# Calculated lattice parameter a and effective electron mass for crystals of space group Fm-3m that contain oxygen

This table covers 14 crystals of space group Fm-3m that contain oxygen. Their lattice parameter a and effective electron mass come from r2SCAN calculations run in VASP.

| crystal | a (Å) | electron mass (mₑ) |
|---|---|---|
| BaCaSn2O6 | 8.16 | 0.22 |
| CaMoPb2O6 | 8.26 | 0.74 |
| Ba2ZrSnO6 | 8.34 | 0.45 |
| Sr3WO6 | 8.52 | 0.81 |
| Ba2GaOsO6 | 8.02 | 1.20 |
| Sr2ZrGeO6 | 7.94 | 1.00 |
| HfTiPb2O6 | 8.03 | 0.85 |
| Sr2LiReO6 | 7.86 | 0.96 |
| TaAlSn2O6 | 7.81 | 0.26 |
| Sr2YSbO6 | 8.31 | 0.38 |
| Sr2VInO6 | 7.97 | 2.30 |
| Ba2BiSbO6 | 8.58 | 0.33 |
| TiSnPb2O6 | 8.00 | 0.30 |
| BaSrTi2O6 | 7.93 | 0.62 |

In this table, the lattice parameter a and the effective electron mass show no clear relation. The lattice parameter a ranges from 7.81 Å for TaAlSn2O6 to 8.58 Å for Ba2BiSbO6. Sr2VInO6 and TiSnPb2O6 have nearly the same lattice parameter a, 7.97 Å and 8.00 Å, but clearly different effective electron masses: 2.30 mₑ and 0.30 mₑ.